Calculated density of states near the Fermi level and work function of 9 films with (11-20) faces that contain carbon are given below. Method: r2SCAN. Program: GPAW. The crystal structures were relaxed beforehand with PBEsol.

| crystal | crystal structure | film | DOS within 0.2 eV of the Fermi level (states/eV per atom) | work function (eV) |
|---|---|---|---|---|
| Si2GeC(11-20) | P3m1 | 5.1 Å | 0.36 | 5.1 |
| Si3C(11-20) | R3m | 9.9 Å | 0.26 | 4.8 |
| MoC(11-20) | WC type | 5.8 Å | 0.52 | 4.3 |
| Ga13C2(11-20) | R-3m | 7.6 Å | 0.24 | 4.2 |
| Al2CS(11-20) | R3m | 8.5 Å | 0.23 | 4.0 |
| NbVC2(11-20) | P-6m2 | 9.1 Å | 0.59 | 3.8 |
| V2AlC(11-20) | P6_3/mmc | 7.2 Å | 0.62 | 3.8 |
| ZrVWC2(11-20) | R3m | 9.3 Å | 0.60 | 3.5 |
| Y2C(11-20) | – | 7 Å, Y at the surface | 0.75 | 2.8 |

Density of states near the Fermi level: maximum 0.75 states/eV per atom (Y2C(11-20)), minimum 0.23 states/eV per atom (Al2CS(11-20)). Density of states near the Fermi level and work function tend to move in opposite directions: where density of states near the Fermi level is higher, work function is mostly smaller.

One exception: Si2GeC(11-20), with density of states near the Fermi level 0.36 states/eV per atom, has a work function of 5.1 eV, while Al2CS(11-20), with density of states near the Fermi level 0.23 states/eV per atom, has 4.0 eV. So Si2GeC(11-20) has the higher density of states near the Fermi level but its work function is larger. The 3 crystals that contain vanadium have a mean density of states near the Fermi level of 0.60 states/eV per atom, the others one of 0.39 states/eV per atom.